Formation energy and volume per atom of selected crystals of three elements

For 9 crystals of three elements I calculated formation energy and volume per atom with TPSS. The runs were done in VASP, and the results are in the table.

| crystal | structure | formation energy (eV/atom) | volume per atom (Å³) |
|---|---|---|---|
| KSnSb | P6_3mc | −0.360 | 37.468 |
| Al2SbAs | R3m | −0.268 | 26.491 |
| Ti2RuMo2 | I4/mmm | −0.422 | 15.098 |
| ZrAlC2 | P4/mmm | −0.129 | 11.773 |
| TaNb3C4 | Pm-3m | −0.622 | 11.386 |
| Ta2WN3 | P-6 | −0.744 | 11.352 |
| ZrCrN2 | P-6 | −0.883 | 10.857 |
| Ti4CN3 | Pm-3m | −1.650 | 9.693 |
| LiGaO2 | I4_1/amd | −2.028 | 8.799 |

The highest formation energy in the table belongs to ZrAlC2 (−0.129 eV/atom), the lowest to LiGaO2 (−2.028 eV/atom). In most cases, the crystal with the higher formation energy also has the larger volume per atom. The tendency breaks for ZrAlC2 and KSnSb. Although the formation energy of ZrAlC2 (−0.129 eV/atom) is higher than that of KSnSb (−0.360 eV/atom), the volume per atom of ZrAlC2 (11.773 Å³) is smaller than that of KSnSb (37.468 Å³).